Results for films with (111) faces: density of states near the Fermi level and surface energy

For 14 films with (111) faces, the table gives the density of states near the Fermi level and surface energy. These are calculated values, obtained with r2SCAN in VASP.

| crystal | crystal structure | film | DOS within 0.2 eV of the Fermi level (states/eV per atom) | surface energy (J/m²) |
|---|---|---|---|---|
| Rb2SbCl6(111) | Fm-3m | 17.5 Å | 0.392 | 0.082 |
| AcH2(111) | fluorite | 10.1 Å | 0.194 | 0.616 |
| ThTl3(111) | Cu3Au type | 5.5 Å | 0.995 | 0.806 |
| TiGa3(111) | Cu3Au type | 4.5 Å | 0.550 | 0.932 |
| LuGa3(111) | Cu3Au type | 12.0 Å | 0.325 | 0.988 |
| Mg2Sc6O(111) | Fm-3m | 20.8 Å | 0.945 | 1.265 |
| Ni2Si(111) | antifluorite | 15.2 Å | 0.594 | 1.535 |
| Pt3O4(111) | Pm-3n | 6.4 Å | 0.796 | 1.673 |
| TiPt3(111) | Cu3Au type | 9.0 Å | 0.483 | 1.860 |
| HfRh3(111) | Cu3Au type | 4.5 Å | 1.059 | 2.285 |
| Ru(111) | fcc | 6.5 Å | 0.929 | 2.409 |
| TaRu3(111) | Cu3Au type | 4.5 Å | 1.121 | 2.420 |
| V(111) | bcc | 7.7 Å | 1.449 | 2.936 |
| Cr(111) | bcc | 4.9 Å | 1.178 | 3.809 |

Crystals with a higher density of states near the Fermi level mostly have a higher surface energy as well, though the trend is not strict. The trend does not hold for ThTl3(111) and TiPt3(111). With 0.995 states/eV per atom against 0.483 states/eV per atom, ThTl3(111) has the higher density of states near the Fermi level, and still its surface energy, at 0.806 J/m², is lower than that of TiPt3(111), at 1.860 J/m². Of all the crystals listed, Cr(111) has the highest surface energy (3.809 J/m²) and Rb2SbCl6(111) the lowest (0.082 J/m²).